## Ionisation energy, electron affinity and minimum direct gap of films with (110) faces

The table lists ionisation energy, electron affinity and minimum direct gap for 10 films with (110) faces, calculated at the WC level with PySCF 2.15.1. Structures were relaxed beforehand with PBEsol.

```json
[
  {"crystal": "CsCl(110)", "crystal structure": "CsCl type", "film": "11.5 Å", "ionisation energy (eV)": 5.41, "electron affinity (eV)": 0.8, "minimum direct gap (eV)": 4.57},
  {"crystal": "CsKSe(110)", "crystal structure": "half-Heusler", "film": "14.2 Å", "ionisation energy (eV)": 3.21, "electron affinity (eV)": 1.5, "minimum direct gap (eV)": 1.76},
  {"crystal": "Rb2IBr(110)", "crystal structure": "P4/mmm", "film": "17.7 Å", "ionisation energy (eV)": 5.76, "electron affinity (eV)": 1.7, "minimum direct gap (eV)": 4.03},
  {"crystal": "SiGe(110)", "crystal structure": "zinc blende", "film": "3.9 Å, H-capped", "ionisation energy (eV)": 4.73, "electron affinity (eV)": 2.6, "minimum direct gap (eV)": 2.13},
  {"crystal": "AlCuTe2(110)", "crystal structure": "I-42d", "film": "4.2 Å", "ionisation energy (eV)": 5.12, "electron affinity (eV)": 3.4, "minimum direct gap (eV)": 1.72},
  {"crystal": "Cu5I2Cl3(110)", "crystal structure": "–", "film": "9 Å, I at the surface", "ionisation energy (eV)": 4.47, "electron affinity (eV)": 3.6, "minimum direct gap (eV)": 0.82},
  {"crystal": "Pb5TeSe4(110)", "crystal structure": "C2/m", "film": "8.2 Å", "ionisation energy (eV)": 4.63, "electron affinity (eV)": 3.8, "minimum direct gap (eV)": 0.87},
  {"crystal": "CuCl(110)", "crystal structure": "–", "film": "9 Å, Cl at the surface", "ionisation energy (eV)": 5.21, "electron affinity (eV)": 4.1, "minimum direct gap (eV)": 1.14},
  {"crystal": "Hg3SeS2(110)", "crystal structure": "–", "film": "12 Å, Se at the surface", "ionisation energy (eV)": 5.26, "electron affinity (eV)": 4.9, "minimum direct gap (eV)": 0.35},
  {"crystal": "HgS(110)", "crystal structure": "–", "film": "12 Å, S at the surface", "ionisation energy (eV)": 5.52, "electron affinity (eV)": 5.1, "minimum direct gap (eV)": 0.46}
]
```

- Extremes of minimum direct gap: CsCl(110) at 4.57 eV and Hg3SeS2(110) at 0.35 eV.
- A larger electron affinity tends to go with a smaller minimum direct gap.
- Compared with Cu5I2Cl3(110), CuCl(110) has a larger electron affinity, 4.1 eV against 3.6 eV, but a larger minimum direct gap, 1.14 eV against 0.82 eV.